# Distance to the site's neighbours and maximum atomic spin moment across a set of mercury-doped crystals

The 11 mercury-doped crystals in the following table are characterised by their distance to the site's neighbours and maximum atomic spin moment, each value being the result of a calculation with PBEsol in the unnamed code.

```
crystal    crystal structure                      defect  mean distance to neighbours (Å)  max. spin moment of an atom (μB)
LaGaO3                  R-3c  Hg-doped, cell of 30 atoms                            2.190                               0.2
AlGaO3                   R32  Hg-doped, cell of 40 atoms                            2.219                               0.2
LuCu2O4               I4_1/a  Hg-doped, cell of 28 atoms                            2.225                               0.3
AlGa3O6                   R3  Hg-doped, cell of 40 atoms                            2.231                               0.2
GaInO3                    Cm  Hg-doped, cell of 30 atoms                            2.271                               0.2
InAgO2                  R-3m  Hg-doped, cell of 28 atoms                            2.332                               0.1
MnCo2Si              Heusler  Hg-doped, cell of 32 atoms                            2.554                               2.9
Ga4FeCo3              P4/mmm  Hg-doped, cell of 32 atoms                            2.637                               1.9
MnNi                  P4/mmm  Hg-doped, cell of 36 atoms                            2.700                               3.1
MnAlGe                P4/nmm  Hg-doped, cell of 24 atoms                            2.742                               2.0
EuAl2GaAs               P3m1  Hg-doped, cell of 30 atoms                            2.907                               6.7
```

The largest maximum atomic spin moment in the table belongs to Hg-doped EuAl2GaAs and the smallest to Hg-doped InAgO2, the two values being 6.7 μB and 0.1 μB. The maximum atomic spin moment and the distance to the site's neighbours tend to go together: where the maximum atomic spin moment is larger, the distance to the site's neighbours is mostly larger as well. A departure from this tendency is seen for Hg-doped LuCu2O4 and Hg-doped InAgO2. Of the two, Hg-doped LuCu2O4 has the larger maximum atomic spin moment, 0.3 μB compared with 0.1 μB, whereas its distance to the site's neighbours, 2.225 Å, is smaller than the 2.332 Å of Hg-doped InAgO2. Grouping the crystals shows a mean maximum atomic spin moment of 0.2 μB for the 6 that contain oxygen, set against 3.3 μB for all the others.